**Calculated minimum optical phonon frequency, maximum zone-centre phonon frequency without LO shift and volume per atom of crystals of four elements**

Values of minimum optical phonon frequency, maximum zone-centre phonon frequency without LO shift and volume per atom for 7 crystals of four elements are given below. They were calculated with VASP at the PBEsol level.

```
crystal,structure,min. optical phonon at Γ (cm⁻¹),"max. phonon at Γ, no LO shift (cm⁻¹)",volume per atom (Å³)
Bi3SbTe5Se,Cm,34,154,32.24
Al2Ga3Sb2As3,R3m,37,363,25.21
AlSbPN,P3m1,124,596,18.92
TiCrCN,R3m,188,695,8.96
TaCr3CN3,P3m1,148,751,8.73
Ba2LuTaO6,Fm-3m,-77,823,14.56
Sc2SiSnO7,Cm,80,1049,12.87
```

The volume per atom and the maximum zone-centre phonon frequency without LO shift tend to move in opposite directions in this table. An exception: Ba2LuTaO6 has a larger volume per atom than TiCrCN (14.56 Å³ against 8.96 Å³), yet its maximum zone-centre phonon frequency without LO shift of 823 cm⁻¹ is higher than the 695 cm⁻¹ of TiCrCN.

Sc2SiSnO7 and TaCr3CN3 also break the trend. The volume per atom is larger for Sc2SiSnO7: 12.87 Å³ against 8.73 Å³. The maximum zone-centre phonon frequency without LO shift of Sc2SiSnO7 is nevertheless higher than that of TaCr3CN3, at 1049 cm⁻¹ against 751 cm⁻¹. Averaged over the 3 crystals that contain antimony, the volume per atom is 25.46 Å³. Over the remaining crystals it is 11.28 Å³. Bi3SbTe5Se and TaCr3CN3 mark the two ends of the volume per atom range. The value is 32.24 Å³ for Bi3SbTe5Se and 8.73 Å³ for TaCr3CN3. The table lists phonon frequencies. A negative entry marks an imaginary frequency. Such a frequency shows that the structure is not stable in this form.